**Calculated ionisation energy, electron affinity and band gap of films with (11-20) faces**

Using VASP 6.6.1 at the PW91 level, we have calculated the ionisation energy, electron affinity and band gap of 10 films with (11-20) faces. The results are collected in the table below. The geometries used here were obtained from earlier relaxations with PBEsol.

```
crystal          crystal structure             film  ionisation energy (eV)  electron affinity (eV)  band gap (eV)
Sn2TeS(11-20)                 R-3m            8.5 Å                   4.521                   3.857          0.664
SiGeSn2(11-20)                 R3m  4.2 Å, H-capped                   5.032                   3.345          1.686
Si(11-20)                 P6_3/mmc  9.6 Å, H-capped                   4.835                   3.489          1.346
VGaC2(11-20)                P6_3mc            8.3 Å                   4.521                   4.128          0.393
MgZnTe2(11-20)                 R3m           11.0 Å                   5.495                   3.517          1.978
AlGa4Sb5(11-20)                R3m            8.7 Å                   4.619                   4.025          0.593
ScInN2(11-20)                 P3m1            7.1 Å                   4.628                   3.283          1.345
AgInTe2(11-20)                 R3m            9.2 Å                   5.062                   4.357          0.706
Al2AsP(11-20)                  R3m           17.7 Å                   5.509                   4.510          0.999
ZnHgSeS(11-20)                P3m1            6.0 Å                   5.797                   4.177          1.621
```

MgZnTe2(11-20) shows the largest band gap of the set (1.978 eV). At the other end lies VGaC2(11-20), with 0.393 eV. On the whole, the data show a positive tendency, with a larger band gap mostly found alongside a higher ionisation energy.

One exception is Al2AsP(11-20) relative to SiGeSn2(11-20). The ionisation energy is 5.509 eV for Al2AsP(11-20) and 5.032 eV for SiGeSn2(11-20), but the band gap of Al2AsP(11-20), 0.999 eV, is smaller than the 1.686 eV of SiGeSn2(11-20). For MgZnTe2(11-20) and Al2AsP(11-20), the ionisation energy differs only slightly (5.495 eV versus 5.509 eV), while the band gap differs clearly (1.978 eV versus 0.999 eV).